Crystals that contain boron: calculated densities of states near the Fermi level

The following table summarizes calculated densities of states near the Fermi level for 10 crystals that contain boron. The calculations employed r2SCAN as implemented in GPAW. The geometries used here were obtained from an earlier relaxation with PBEsol. Values of the mean atomic mass follow from the formula of each crystal and are not calculation results.

```
crystal      structure  DOS within 0.2 eV of the Fermi level (states/eV per atom)  mean atomic mass (u)
HfFeB            P-62m                                                       0.32                    82
GaBSb2            P3m1                                                       0.06                    81
RhB          NiAs type                                                       0.12                    57
LuNi2B2C        I4/mmm                                                       0.47                    54
Mn2InB2           Cmmm                                                       0.47                    49
Sc6SiSnB           P-6                                                       1.31                    47
GaB2As2P          P3m1                                                       0.09                    45
YNi2B2C         I4/mmm                                                       0.46                    40
SrZrB4C4          P4/m                                                       0.09                    27
BeAlB     half-Heusler                                                       0.02                    16
```

The mean atomic mass and the density of states near the Fermi level do not appear to be correlated in any systematic way for these crystals. The density of states near the Fermi level ranges from 0.02 states/eV per atom for BeAlB to 1.31 states/eV per atom for Sc6SiSnB.